Minimum direct gap and ionisation energy of films that contain aluminium

The table lists the minimum direct gap and ionisation energy of 12 films that contain aluminium. All values were calculated with r2SCAN+D3(BJ) in VASP 6.6.1. PBEsol was used for the preceding structure relaxation.

```json
[
  {"crystal": "Al4C3(11-20)", "crystal structure": "R-3m", "film": "5.0 Å", "minimum direct gap (eV)": 0.631, "ionisation energy (eV)": 4.77},
  {"crystal": "Al2Ga2InP5(100)", "crystal structure": "I-4m2", "film": "5.9 Å", "minimum direct gap (eV)": 0.797, "ionisation energy (eV)": 5.46},
  {"crystal": "Al2BAs3(010)", "crystal structure": "–", "film": "11 Å, As at the surface", "minimum direct gap (eV)": 1.090, "ionisation energy (eV)": 4.84},
  {"crystal": "Al3GaSb4(11-20)", "crystal structure": "R3m", "film": "10.9 Å", "minimum direct gap (eV)": 1.152, "ionisation energy (eV)": 4.97},
  {"crystal": "Al3As2P(11-20)", "crystal structure": "P3m1", "film": "9.9 Å", "minimum direct gap (eV)": 1.317, "ionisation energy (eV)": 5.72},
  {"crystal": "Al2InSbAs2(100)", "crystal structure": "Imm2", "film": "8.4 Å", "minimum direct gap (eV)": 1.442, "ionisation energy (eV)": 5.22},
  {"crystal": "Al2SbP(11-20)", "crystal structure": "P3m1", "film": "8.2 Å", "minimum direct gap (eV)": 1.490, "ionisation energy (eV)": 5.33},
  {"crystal": "Al6As5P(010)", "crystal structure": "Cm", "film": "18.0 Å", "minimum direct gap (eV)": 1.788, "ionisation energy (eV)": 5.69},
  {"crystal": "Al2InAsP2(100)", "crystal structure": "Imm2", "film": "8.0 Å", "minimum direct gap (eV)": 1.901, "ionisation energy (eV)": 5.70},
  {"crystal": "AlP(110)", "crystal structure": "zinc blende", "film": "7.7 Å", "minimum direct gap (eV)": 2.090, "ionisation energy (eV)": 6.06},
  {"crystal": "AlN(10-10)", "crystal structure": "wurtzite", "film": "10.8 Å", "minimum direct gap (eV)": 3.231, "ionisation energy (eV)": 5.87},
  {"crystal": "AlGaO3(100)", "crystal structure": "–", "film": "12 Å, Al at the surface", "minimum direct gap (eV)": 3.857, "ionisation energy (eV)": 7.14}
]
```

The minimum direct gap is largest for AlGaO3(100), with 3.857 eV. It is smallest for Al4C3(11-20), with 0.631 eV. The ionisation energy and the minimum direct gap tend to rise together. Some crystals do not follow this. Compare Al2Ga2InP5(100) with Al3GaSb4(11-20). The ionisation energy of Al2Ga2InP5(100) is higher, at 5.46 eV versus 4.97 eV. Its minimum direct gap, at 0.797 eV versus 1.152 eV, is smaller all the same. Likewise, Al3As2P(11-20) has a higher ionisation energy than Al2SbP(11-20), at 5.72 eV compared with 5.33 eV. Its minimum direct gap of 1.317 eV is nevertheless smaller than the 1.490 eV of Al2SbP(11-20).